# Crystals of two elements: density of states near the Fermi level and Fermi velocity

For 11 crystals of two elements I calculated density of states near the Fermi level and Fermi velocity with rSCAN. The runs were done in GPAW 26.7.0, and the results are in the table. All calculations use structures relaxed previously with PBE. The average atomic mass column is taken from the chemical formula, not computed.

```
crystal,structure,DOS within 0.2 eV of the Fermi level (states/eV per atom),mean atomic mass (u),mean Fermi velocity (×10⁵ m/s)
FePd,CsCl type,1.078,81.13,3.3
WGe,WC type,0.278,128.24,4.9
AlCo,WC type,0.496,42.96,5.2
NbAl,WC type,0.577,59.94,5.3
NiSi,Pmmn,0.268,43.39,5.9
ScBi,rock salt,0.158,126.97,6.2
MnPd,P4/mmm,0.310,80.68,8.2
ZrN,rock salt,0.327,52.62,10.4
GePb,I-4m2,0.504,139.91,11.8
AlGa,R-3m,0.391,48.35,14.7
Al2Sn,Immm,0.423,57.56,14.8
```

I see no consistent connection between density of states near the Fermi level and Fermi velocity in these data. The density of states near the Fermi level of FePd is the highest in the set (1.078 states/eV per atom), and that of ScBi is the lowest (0.158 states/eV per atom).